**Films with (11-20) faces: density of states near the Fermi level, surface energy and maximum atomic spin moment**

We calculate the density of states near the Fermi level, surface energy and maximum atomic spin moment of 11 films with (11-20) faces with PBE, using GPAW, and collect the results below.

| crystal | crystal structure | film | DOS within 0.2 eV of the Fermi level (states/eV per atom) | surface energy (J/m²) | max. spin moment of an atom (μB) |
|---|---|---|---|---|---|
| LiMnS2(11-20) | R-3m | 5.3 Å | 0.30 | 0.589 | 3.8 |
| MnB2(11-20) | P6/mmm | 6.0 Å | 0.36 | 2.308 | 2.4 |
| Cr2SbAs(11-20) | P-6m2 | 7.6 Å | 0.63 | 1.006 | 3.0 |
| TiMnSb2(11-20) | P-3m1 | 8.0 Å | 0.72 | 0.980 | 3.6 |
| MnNiGe(11-20) | P6_3/mmc | 6.1 Å | 0.84 | 1.450 | 3.2 |
| VMnBi2(11-20) | P-3m1 | 6.3 Å | 0.90 | 0.856 | 3.7 |
| CoCu(11-20) | R-3m | 5.0 Å | 1.03 | 1.946 | 1.9 |
| FeNi(11-20) | R-3m | 3.8 Å | 1.10 | 2.192 | 2.9 |
| FeCo(11-20) | R-3m | 8.9 Å | 1.20 | 2.375 | 2.9 |
| Co3Ge2(11-20) | P-6m2 | 3.9 Å | 1.26 | 1.301 | 1.3 |
| Co2Ir(11-20) | CdI2 type | 5.3 Å | 1.35 | 2.493 | 1.9 |

Crystals with a higher surface energy mostly have a smaller maximum atomic spin moment. Compare FeCo(11-20) and Co3Ge2(11-20). The surface energy of FeCo(11-20) is higher, 2.375 J/m² against 1.301 J/m², yet its maximum atomic spin moment of 2.9 μB is larger than the 1.3 μB of Co3Ge2(11-20). The 4 crystals that contain cobalt have a mean maximum atomic spin moment of 2.0 μB, the others 3.2 μB.